**Summary of band gap, net spin moment per atom, density and formation energy across crystals of space group C2/m that contain oxygen**

Entries: 9 crystals of space group C2/m that contain oxygen. Columns: band gap, net spin moment per atom, density and formation energy, as calculated with PBEsol in VASP.

```
crystal    band gap (eV)  net moment per atom (μB)  density (g/cm³)  formation energy (eV/atom)
ZrTi2NbO8          0.000                      0.04            4.999                      -3.095
Ti2TaNbO8          0.000                      0.08            6.225                      -2.935
Ca2VPtO6           0.000                      0.10            6.442                      -2.229
V2Mn2O7            0.000                      0.91            4.053                      -2.123
AlRuBi2O6          0.000                      0.07            9.148                      -1.498
HfTi2TaO8          0.000                      0.08            7.169                      -3.166
La2FeS2O2          0.216                      0.57            5.727                      -2.278
Ta2MnSnO8          0.822                      0.42            6.390                      -2.210
Gd2AlGaO6          2.856                      1.40            7.286                      -2.936
```

The formation energy ranges from -3.166 eV/atom for HfTi2TaO8 to -1.498 eV/atom for AlRuBi2O6. Knowing the formation energy of a crystal here says little about its net spin moment per atom. Crystals that contain titanium, 3 in all, show a mean formation energy of -3.065 eV/atom. For the others the mean is -2.212 eV/atom.